We calculated the distance to the site's neighbours and change in volume per atom of 15 point defects in crystals that contain yttrium with PBEsol. The calculations were run in VASP 6.6.1. The results are in the table.

```
crystal   crystal structure                      defect  mean distance to neighbours (Å)  change in volume (%)
YAlO3                   R32  Ca-doped, cell of 40 atoms                           2.3466                -0.194
Y2ScInN4                R3m                       25% C                           2.4193                 2.882
YCu               CsCl type                    12.5% La                           3.0538                 1.393
Y2Si2O7                C2/m                      25% Al                           1.7549                 2.277
YRu2Si2              I4/mmm  Zr-doped, cell of 25 atoms                           3.1753                -1.305
Y3InN4                 R-3m  Cd-doped, cell of 32 atoms                           2.4729                -0.351
YSb               rock salt  As-doped, cell of 32 atoms                           2.9575                -1.073
YAl2GaN4              P-42m  Zn-doped, cell of 32 atoms                           2.0745                 0.524
YAuO2              P6_3/mmc  La-doped, cell of 32 atoms                           2.3836                 2.118
YZnPt                  I4mm                      20% Cu                           3.1055                -0.784
Y2Sc2Si3              P-6m2  Sb-doped, cell of 28 atoms                           3.0899                 3.093
YScGaAu               P-43m  Ti-doped, cell of 32 atoms                           2.7381                -1.704
YTaO4                  C2/c  Nb-doped, cell of 24 atoms                           1.8979                -0.059
YSc2InN4             P4/mmm   O-doped, cell of 32 atoms                           2.3696                -0.124
YN                rock salt                    12.5% Zr                           2.3254                -2.982
```

The change in volume per atom is largest for Sb-doped Y2Sc2Si3, at 3.093 %. It is smallest for YN with 12.5% Zr, at -2.982 %. In this table, the change in volume per atom and the distance to the site's neighbours do not seem to be related.